**Films with (100) faces and their calculated surface energy and work function**

We collect here the surface energy and work function of 9 films with (100) faces. Each value was computed with PBE using CP2K.

| crystal | crystal structure | film | surface energy (J/m²) | work function (eV) |
|---|---|---|---|---|
| Al4GaN5(100) | C2/m | 4.2 Å | 3.82 | 5.005 |
| NiAs2(100) | Pnnm | 9.3 Å | 1.17 | 4.710 |
| NiIrGe2(100) | Pmn2_1 | 3.6 Å | 1.16 | 4.675 |
| HfCo2Si2(100) | I4/mmm | 7.5 Å | 2.67 | 4.607 |
| CoNiSi2(100) | Pmn2_1 | 7.9 Å | 2.04 | 4.543 |
| AlCuAg(100) | I4mm | 7.9 Å | 1.21 | 4.072 |
| YB4(100) | P4/mbm | 14.2 Å | 2.51 | 3.816 |
| NbV(100) | Cmmm | 4.8 Å | 2.22 | 3.564 |
| ZrGe(100) | Pnma | 3.5 Å | 1.91 | 3.139 |

No systematic trend links the work function to the surface energy in this set. At 3.82 J/m², the surface energy of Al4GaN5(100) is the highest in the set. At 1.16 J/m², that of NiIrGe2(100) is the lowest. A mean surface energy of 1.46 J/m² is found for the 3 crystals that contain nickel. The other crystals give a mean of 2.39 J/m².